Crystals that contain boron and their density, minimum optical phonon frequency and Debye temperature

The density, minimum optical phonon frequency and Debye temperature of 10 crystals that contain boron are given below. Each value is a calculated result. The calculations used SevenNet-l3i5 in SevenNet 0.13.0.

| crystal | density (g/cm³) | min. optical phonon at Γ (cm⁻¹) | elastic Debye temperature (K) |
|---|---|---|---|
| Cr3B2 (P4/mbm) | 6.521 | 136.1 | 758 |
| Nb2BC (R-3m) | 7.258 | 187.0 | 676 |
| FeCoB2 (P2_1/m) | 7.181 | 164.2 | 604 |
| InB2N3 (Cmc2_1) | 5.860 | 59.2 | 600 |
| B3SbO6 (C2) | 3.529 | 117.9 | 425 |
| Mn2InB2 (Cmmm) | 7.624 | 85.3 | 425 |
| B2SbN3 (Cmc2_1) | 5.182 | 26.5 | 391 |
| Al2PbB2O7 (R32) | 3.764 | 49.1 | 384 |
| AlBAs2 (R3m) | 4.121 | 91.3 | 354 |
| CeIr3B (Pm-3m) | 15.374 | -122.8 | 211 |

- Cr3B2 has the highest Debye temperature in the table, at 758 K. CeIr3B has the lowest, at 211 K.
- The Debye temperature mostly grows with the minimum optical phonon frequency. A few crystals may break this pattern.
- AlBAs2 and InB2N3 go against this tendency. AlBAs2 has the higher minimum optical phonon frequency, 91.3 cm⁻¹ against 59.2 cm⁻¹. Yet its Debye temperature is lower, 354 K against 600 K.

The table lists imaginary phonon frequencies as negative numbers. Any imaginary frequency means the structure is unstable as given.